Band gap and bulk modulus for a set of crystals of two elements

The entries in the table are the band gap and bulk modulus of 13 crystals of two elements, computed with B3LYP in the unnamed plane-wave code. The mean atomic mass in the table is not a result of the calculations but follows directly from the chemical formula.

| crystal | structure | band gap (eV) | bulk modulus (GPa) | mean atomic mass (u) |
|---|---|---|---|---|
| Be2C | antifluorite | 2.73 | 208 | 10.0 |
| InN | zinc blende | 0.67 | 130 | 64.4 |
| HgF2 | fluorite | 3.08 | 94 | 79.5 |
| PbF2 | fluorite | 6.15 | 68 | 81.7 |
| SrF2 | fluorite | 9.23 | 68 | 41.9 |
| Li2S | antifluorite | 4.94 | 41 | 15.3 |
| Li2Se | antifluorite | 4.44 | 34 | 31.0 |
| Na2S | antifluorite | 3.92 | 29 | 26.0 |
| Na2Te | antifluorite | 3.23 | 19 | 57.9 |
| K2S | antifluorite | 3.56 | 18 | 36.8 |
| LiI | rock salt | 5.79 | 18 | 66.9 |
| Rb2S | antifluorite | 3.35 | 16 | 67.7 |
| K2Te | antifluorite | 3.22 | 13 | 68.6 |

- The highest bulk modulus in the table belongs to Be2C (208 GPa), the lowest to K2Te (13 GPa).
- The bulk modulus does not follow the mean atomic mass in any recognisable way here.
- Only one element differs between the members of the series Li2S 41 GPa, Na2S 29 GPa, K2S 18 GPa, Rb2S 16 GPa, moving down a group, and the bulk modulus decreases throughout.